**Outward shift of the neighbours, maximum shift of a host atom and defect formation energy across a set of point defects in crystals that contain titanium**

Using VASP with PBE, the outward shift of the neighbours, maximum shift of a host atom and defect formation energy were calculated for 13 point defects in crystals that contain titanium, and the results are gathered in the table.

<table>
<tr><th>crystal</th><th>crystal structure</th><th>defect</th><th>mean outward shift of neighbours (Å)</th><th>max. shift of a host atom (Å)</th><th>defect formation energy (eV)</th></tr>
<tr><td>TiNbCo4</td><td>F-43m</td><td>Nb-on-Co antisite, cell of 24 atoms</td><td>0.0</td><td>0.121</td><td>0.82</td></tr>
<tr><td>TiSi2</td><td>Fddd</td><td>Si-on-Ti antisite, cell of 36 atoms</td><td>0.1</td><td>0.110</td><td>2.58</td></tr>
<tr><td>Ti3Pt</td><td>Pm-3n</td><td>Pt-on-Ti antisite, cell of 32 atoms</td><td>0.0</td><td>0.047</td><td>1.23</td></tr>
<tr><td>TiMoN2</td><td>P-6m2</td><td>Ti-on-Mo antisite, cell of 36 atoms</td><td>0.0</td><td>0.022</td><td>-2.36</td></tr>
<tr><td>ZrTiN2</td><td>Amm2</td><td>Ti vacancy (site 1 of 3), cell of 23 atoms</td><td>0.1</td><td>0.129</td><td>2.54</td></tr>
<tr><td>BaTiO3</td><td>C222_1</td><td>Ti-on-Ba antisite (site 1 of 2), cell of 30 atoms</td><td>-0.1</td><td>1.110</td><td>2.94</td></tr>
<tr><td>Zr2HfTiN4</td><td>Pmm2</td><td>Zr-on-Ti antisite, cell of 32 atoms</td><td>0.0</td><td>0.043</td><td>-0.40</td></tr>
<tr><td>TiSiC2</td><td>P3m1</td><td>C-on-Si antisite (site 2 of 2), cell of 32 atoms</td><td>-0.2</td><td>0.291</td><td>4.49</td></tr>
<tr><td>HfTi2CN2</td><td>I4/mmm</td><td>Hf-on-Ti antisite, cell of 30 atoms</td><td>0.0</td><td>0.067</td><td>-0.33</td></tr>
<tr><td>HfTi2N3</td><td>P-3m1</td><td>Ti-on-Hf antisite, cell of 24 atoms</td><td>0.0</td><td>0.048</td><td>-0.02</td></tr>
<tr><td>TiNiSi2</td><td>P4/mmm</td><td>Ni vacancy, cell of 31 atoms</td><td>0.0</td><td>0.314</td><td>0.97</td></tr>
<tr><td>HfTi3CN3</td><td>P4/mmm</td><td>C vacancy, cell of 31 atoms</td><td>0.1</td><td>0.106</td><td>0.89</td></tr>
<tr><td>ZrTiO4</td><td>I-4m2</td><td>O vacancy (next to 2 Ti and 1 Zr), +1.6% biaxial strain in the (001) plane, cell of 29 atoms</td><td>0.2</td><td>0.251</td><td>4.87</td></tr>
</table>

Looking down the table, the crystals with a larger maximum shift of a host atom mostly show a higher defect formation energy as well. The Nb-on-Co antisite in TiNbCo4 does not fit this tendency: its maximum shift of a host atom is larger than that of the Pt-on-Ti antisite in Ti3Pt (0.121 Å against 0.047 Å), yet its defect formation energy is lower (0.82 eV against 1.23 eV). Taken as a group, the 6 crystals that contain nitrogen show a mean defect formation energy of 0.05 eV. For the remaining crystals the mean is 2.56 eV. Defect energies are given for neutral defects, with atoms exchanged with the pure elements.